Density of states near the Fermi level, formation energy and mean nearest-neighbour distance of crystals that contain molybdenum

In the table, 15 crystals that contain molybdenum are given with their density of states near the Fermi level, formation energy and mean nearest-neighbour distance, which were obtained from WC calculations in SIESTA.

<table>
<tr><th>crystal</th><th>structure</th><th>DOS within 0.2 eV of the Fermi level (states/eV per atom)</th><th>formation energy (eV/atom)</th><th>mean nearest-neighbour distance (Å)</th></tr>
<tr><td>Al5Mo</td><td>R32</td><td>0.3</td><td>-0.229</td><td>2.721</td></tr>
<tr><td>TaMo4</td><td>Fmmm</td><td>0.5</td><td>-0.061</td><td>2.713</td></tr>
<tr><td>TiMo</td><td>C2/m</td><td>1.2</td><td>0.068</td><td>2.591</td></tr>
<tr><td>Al4CuMo</td><td>I4/mmm</td><td>0.2</td><td>-0.182</td><td>2.584</td></tr>
<tr><td>ZrTi2MoSi4</td><td>Pmmm</td><td>0.5</td><td>-0.468</td><td>2.581</td></tr>
<tr><td>CoCuMo6</td><td>Pm-3</td><td>1.3</td><td>0.123</td><td>2.490</td></tr>
<tr><td>Zr2MoN3</td><td>P-3m1</td><td>0.5</td><td>-1.593</td><td>2.229</td></tr>
<tr><td>Nb3Mo2CN4</td><td>Amm2</td><td>0.2</td><td>-1.134</td><td>2.200</td></tr>
<tr><td>W2MoN3</td><td>P-6m2</td><td>0.5</td><td>-0.566</td><td>2.166</td></tr>
<tr><td>ZrMo2N3</td><td>Immm</td><td>0.6</td><td>-1.057</td><td>2.163</td></tr>
<tr><td>Mo6O</td><td>P-31m</td><td>0.9</td><td>-0.094</td><td>2.126</td></tr>
<tr><td>Na2TiMoO6</td><td>P4/mmm</td><td>0.1</td><td>-2.481</td><td>2.038</td></tr>
<tr><td>WMoN2</td><td>P3m1</td><td>0.6</td><td>-0.460</td><td>1.988</td></tr>
<tr><td>MoO2</td><td>P4_2/mnm</td><td>0.3</td><td>-2.054</td><td>1.961</td></tr>
<tr><td>ReMoO6</td><td>P4mm</td><td>0.2</td><td>-1.895</td><td>1.852</td></tr>
</table>

In general, the formation energy is higher where the density of states near the Fermi level is higher. An exception is found for Zr2MoN3 and Al4CuMo: the density of states near the Fermi level of Zr2MoN3 is higher (0.5 states/eV per atom against 0.2 states/eV per atom), yet its formation energy is lower (-1.593 eV/atom against -0.182 eV/atom). A further exception is seen for ZrMo2N3 and Al5Mo, where ZrMo2N3 has the higher density of states near the Fermi level (0.6 states/eV per atom vs. 0.3 states/eV per atom) while its formation energy, -1.057 eV/atom, is lower than that of Al5Mo, -0.229 eV/atom. Among the listed crystals, the formation energy is highest for CoCuMo6, at 0.123 eV/atom, and lowest for Na2TiMoO6, at -2.481 eV/atom. A mean formation energy of -1.631 eV/atom is found for the 4 crystals that contain oxygen, compared with -0.505 eV/atom for the rest.